## The maximum atomic spin moment and maximum gap near the Fermi level of point defects in crystals that contain oxygen

Each row of the table is one of 9 point defects in crystals that contain oxygen, with its maximum atomic spin moment and maximum gap near the Fermi level as obtained from rev-vdW-DF2 calculations in VASP 6.6.1. The crystal structures used here were relaxed beforehand with PBE.

```
crystal	crystal structure	defect	max. spin moment of an atom (μB)	max. gap near the Fermi level (eV)
Al2O3	R-3c	Cd-doped, cell of 40 atoms	0.10	4.714
Si2GeO6	C2	25% Al	0.21	4.018
ZrHfO4	P-4m2	Bi-doped, cell of 24 atoms	0.14	3.327
YTaO4	P2/c	Y vacancy, cell of 23 atoms	0.42	3.302
Ti3GeO8	P2/m	Ti vacancy (site 2 of 2), cell of 47 atoms	0.00	1.980
Na2TaNbO6	C2	16.7% Hg	0.37	1.843
GeO2	P4_32_12	Ge vacancy, cell of 23 atoms	0.79	1.347
Ti2MnNiO6	R3	Ti-on-Mn antisite, cell of 40 atoms	4.22	0.435
PbCO4	I4_1md	Pb vacancy, cell of 23 atoms	0.49	0.312
```

In this table, a larger maximum gap near the Fermi level mostly goes along with a smaller maximum atomic spin moment. The Ti vacancy in Ti3GeO8 and Si2GeO6 with 25% Al are one counterexample. The maximum gap near the Fermi level of Si2GeO6 with 25% Al (4.018 eV) is larger than that of the Ti vacancy in Ti3GeO8 (1.980 eV), but the maximum atomic spin moment of Si2GeO6 with 25% Al (0.21 μB) is larger than that of the Ti vacancy in Ti3GeO8 (0.00 μB). The maximum gap near the Fermi level ranges from 0.312 eV for the Pb vacancy in PbCO4 to 4.714 eV for Cd-doped Al2O3.